Band gaps of crystals that contain bismuth

The following table covers 9 crystals that contain bismuth. Their band gaps are not measured values but results of r2SCAN+rVV10 calculations that I carried out with VASP 6.6.1. The structures used here had previously been relaxed with r2SCAN+D3(BJ). Unlike the other columns, the mean atomic mass was not calculated but derived from the formula of each crystal.

```
crystal           band gap (eV)  mean atomic mass (u)
Bi2TeS2 (I4_1md)          1.386                121.94
In4Bi2Te8Se (Cm)          0.257                131.80
PdBi2 (I4/mmm)            0.000                174.79
PtBi2 (P31m)              0.000                204.35
Bi2S3 (R-3m)              0.980                102.83
Bi3SbTe6 (Pm)             0.573                151.43
Bi2TeSe2 (C2/m)           0.557                140.70
Bi2Se3 (R3m)              0.492                130.97
Bi3Se4 (R-3m)             0.000                134.69
```

Crystals with a higher mean atomic mass mostly have a smaller band gap. Bi3SbTe6 does not fit this tendency: its mean atomic mass is higher than that of In4Bi2Te8Se (151.43 u against 131.80 u), yet its band gap is larger (0.573 eV against 0.257 eV).